Crystals of space group Fmmm: density, mean nearest-neighbour distance and formation energy

For 9 crystals of space group Fmmm, the density, mean nearest-neighbour distance and formation energy were calculated with PET-MAD-S 1.6 using UPET. The results are given in the table. The column of mean atomic masses follows from the formulas and requires no calculation of the crystals.

```
crystal,density (g/cm³),mean atomic mass (u),mean nearest-neighbour distance (Å),formation energy (eV/atom)
CsSnPbBr5,5.012,107,2.971,-1.379
WMo4,11.893,114,2.738,0.000
TaMo4,11.600,113,2.722,-0.041
AgMo4,10.140,98,2.693,0.209
W2MoSi6,8.764,70,2.585,-0.362
Al2TeS,3.527,53,2.569,-0.403
Cd3Br2Cl2F2,3.922,67,2.376,-1.515
Sc2AlIn3N6,6.561,45,2.186,-0.847
In2H2Cl3F,3.386,45,2.150,-0.953
```

The density ranges from 3.386 g/cm³ for In2H2Cl3F to 11.893 g/cm³ for WMo4. In general, the mean atomic mass is higher where the density is higher. Compared with CsSnPbBr5, W2MoSi6 has a higher density (8.764 g/cm³ against 5.012 g/cm³) and nevertheless a lower mean atomic mass (70 u against 107 u). The volume per atom is 35.54 Å³ for CsSnPbBr5 and 13.31 Å³ for W2MoSi6. This difference outweighs the higher mean atomic mass of CsSnPbBr5, which is therefore the less dense of the two. Averaged over the 4 crystals that contain molybdenum, the density is 10.599 g/cm³, while the other crystals give a mean of 4.482 g/cm³.